### Crystals that contain tellurium: Poisson's ratio, elastic constant C12 and shear modulus

We calculate the Poisson's ratio, elastic constant C12 and shear modulus of 7 crystals that contain tellurium with PBEsol in the unnamed plane-wave code and collect the values in the table below.

```json
[
  {"crystal": "ZnCu2GeTe4", "structure": "I-42m", "Poisson's ratio": 0.3128, "C12 (GPa)": 44.96, "shear modulus (GPa)": 24},
  {"crystal": "Sr2CuTeO6", "structure": "I4/m", "Poisson's ratio": 0.3280, "C12 (GPa)": 91.48, "shear modulus (GPa)": 49},
  {"crystal": "Hg4Te2SeS", "structure": "P3m1", "Poisson's ratio": 0.3682, "C12 (GPa)": 39.98, "shear modulus (GPa)": 13},
  {"crystal": "LaTeF", "structure": "P6_3mc", "Poisson's ratio": 0.4072, "C12 (GPa)": 46.12, "shear modulus (GPa)": 11},
  {"crystal": "SrMnTeO6", "structure": "P312", "Poisson's ratio": 0.2945, "C12 (GPa)": 104.40, "shear modulus (GPa)": 51},
  {"crystal": "LiTaCu2Te4", "structure": "P-42m", "Poisson's ratio": 0.2795, "C12 (GPa)": 15.99, "shear modulus (GPa)": 10},
  {"crystal": "BeCu2GeTe4", "structure": "I-4", "Poisson's ratio": 0.2887, "C12 (GPa)": 46.90, "shear modulus (GPa)": 29}
]
```

A higher shear modulus tends to go with a higher elastic constant C12. Compare ZnCu2GeTe4 with LaTeF: ZnCu2GeTe4 has the higher shear modulus (24 GPa versus 11 GPa) but the lower elastic constant C12 (44.96 GPa versus 46.12 GPa). Calculations of this kind do not show whether all of these crystals can be made, and some of them exist only on paper.